Mean nearest-neighbour distance, refractive index and maximum zone-centre phonon frequency without LO shift in crystals that contain lithium

I calculated the mean nearest-neighbour distance, refractive index and maximum zone-centre phonon frequency without LO shift of 17 crystals that contain lithium with PBEsol in VASP 6.6.1, and the table below lists the results.

```
crystal     structure  mean nearest-neighbour distance (Å)  long-wavelength refractive index  max. phonon at Γ, no LO shift (cm⁻¹)
KLiCdTe2        I-4m2                                 3.02                               2.5                                 284.1
LiAgCl2           R3m                                 2.40                               1.8                                 338.4
LiGaS2          P-3m1                                 2.49                               2.7                                 370.0
Li3NbTe3Se        R3m                                 2.54                               2.1                                 392.6
NaLiZnS2        I-4m2                                 2.53                               2.2                                 450.1
LiBiO3            R-3                                 2.10                               2.3                                 539.9
Li2MgZrO4       I-4m2                                 2.09                               2.0                                 540.4
Li2GaInO4        P2/m                                 2.09                               2.0                                 551.5
LiZnAlF6         P312                                 1.86                               1.5                                 562.7
Li8PtO6           R-3                                 1.92                               2.0                                 658.8
SrLi2Ta2O7     I4/mmm                                 2.03                               2.2                                 776.4
Li3TaO4        Pmn2_1                                 1.90                               1.8                                 833.6
LiLaHfTiO6      F-43m                                 2.11                               2.4                                 896.5
Li2SO4           Fddd                                 1.63                               1.6                                1118.5
LiAlC2O6          R-3                                 1.44                               1.7                                1446.0
LiTeH          Pmc2_1                                 2.05                               2.1                                2032.9
LiCNO             R3m                                 1.44                               1.6                                2288.0
```

Where the maximum zone-centre phonon frequency without LO shift is higher, the mean nearest-neighbour distance tends to be smaller, with some exceptions. An exception I find is LiLaHfTiO6, whose maximum zone-centre phonon frequency without LO shift (896.5 cm⁻¹) is higher than that of LiZnAlF6 (562.7 cm⁻¹) while its mean nearest-neighbour distance (2.11 Å) is larger than that of LiZnAlF6 (1.86 Å). In this set the maximum zone-centre phonon frequency without LO shift is lowest for KLiCdTe2 (284.1 cm⁻¹) and highest for LiCNO (2288.0 cm⁻¹). Keep in mind that calculations of this kind do not establish that the crystals can be made. Some exist only on paper.